### Shear modulus, density, elastic constant C12 and elastic constant C13 for crystals of three elements

We calculated the shear modulus, density, elastic constant C12 and elastic constant C13 of 13 crystals of three elements with MACE-MPA-0, using MACE. The values are collected below.

| crystal | structure | shear modulus (GPa) | density (g/cm³) | C12 (GPa) | C13 (GPa) |
|---|---|---|---|---|---|
| ZnSe3C | R-3c | 11 | 4.829 | 39.6 | 26.39 |
| GaInPt4 | P-6m2 | 23 | 16.405 | 216.3 | 124.68 |
| CaRu2O6 | P-31m | 30 | 4.701 | 83.5 | 41.18 |
| SrPbO2 | P4/mmm | 40 | 7.523 | 55.4 | 53.65 |
| Al3AsP2 | P3m1 | 41 | 2.804 | 64.9 | 55.10 |
| TaGaN2 | P3m1 | 50 | 9.236 | 148.8 | 125.55 |
| Mn2Zn3Ni | P4/mmm | 52 | 7.729 | 52.1 | 104.16 |
| VAlC2 | P3m1 | 57 | 3.816 | 206.7 | 81.28 |
| TaAl2Ir | I-4m2 | 58 | 11.554 | 185.8 | 183.21 |
| CrWN | P4/nmm | 73 | 12.655 | 292.9 | 150.92 |
| MnBC | P-6m2 | 120 | 5.315 | 172.6 | 73.94 |
| Ta5Nb5N12 | P321 | 164 | 10.287 | 198.2 | 161.43 |
| TaVC2 | P4/mmm | 191 | 10.419 | 271.3 | 145.96 |

The density mostly follows the elastic constant C13. A crystal whose elastic constant C13 is higher usually also has a higher density. An exception appears with Ta5Nb5N12, whose elastic constant C13 of 161.43 GPa exceeds that of GaInPt4 (124.68 GPa). Its density, 10.287 g/cm³, is nevertheless lower than that of GaInPt4, 16.405 g/cm³.

The elastic constant C13 hardly separates GaInPt4 (124.68 GPa) from TaGaN2 (125.55 GPa). The density does, at 16.405 g/cm³ against 9.236 g/cm³. The density is highest for GaInPt4 and lowest for Al3AsP2, with values of 16.405 g/cm³ and 2.804 g/cm³.